The table below lists the Young's modulus, transverse speed of sound and Fermi velocity of 15 crystals that contain cobalt, all calculated with PBE in VASP.

| crystal | structure | Young's modulus (GPa) | transverse speed of sound (km/s) | mean Fermi velocity (×10⁵ m/s) |
|---|---|---|---|---|
| CoNiB2 | Amm2 | 338.39 | 4.23 | 3.2 |
| Al2FeCo | Heusler | 293.99 | 4.47 | 3.2 |
| CoH | rock salt | 288.13 | 3.80 | 3.5 |
| MnCo3 | Pmmm | 279.15 | 3.54 | 2.0 |
| AlGaCoRu | P4mm | 253.60 | 3.46 | 3.6 |
| Co3Pd | Cu3Au type | 243.54 | 3.13 | 2.9 |
| Ta2CoMo | Heusler | 238.84 | 2.58 | 3.5 |
| TiTaCo2 | P4/mmm | 192.85 | 2.60 | 2.7 |
| AlCoCu | I4mm | 189.10 | 3.25 | 3.9 |
| CoCu | P4/nmm | 181.54 | 2.79 | 3.5 |
| MnAlCoCu | P4mm | 169.72 | 3.10 | 4.5 |
| MgFeCo2 | Heusler | 168.76 | 3.11 | 2.5 |
| Ga2Co | P4/mmm | 146.09 | 2.74 | 5.0 |
| AlCoAg | P3m1 | 102.62 | 2.27 | 3.1 |
| AlCoAgPt | P4mm | 87.20 | 1.68 | 2.7 |

CoNiB2 has the highest Young's modulus in the table, at 338.39 GPa, and AlCoAgPt has the lowest Young's modulus, at 87.20 GPa. Broadly, where the transverse speed of sound is higher, the Young's modulus is higher too. One departure concerns MgFeCo2 and Ta2CoMo. With 3.11 km/s, MgFeCo2 has a higher transverse speed of sound than Ta2CoMo with 2.58 km/s, but its Young's modulus is lower: 168.76 GPa compared with 238.84 GPa.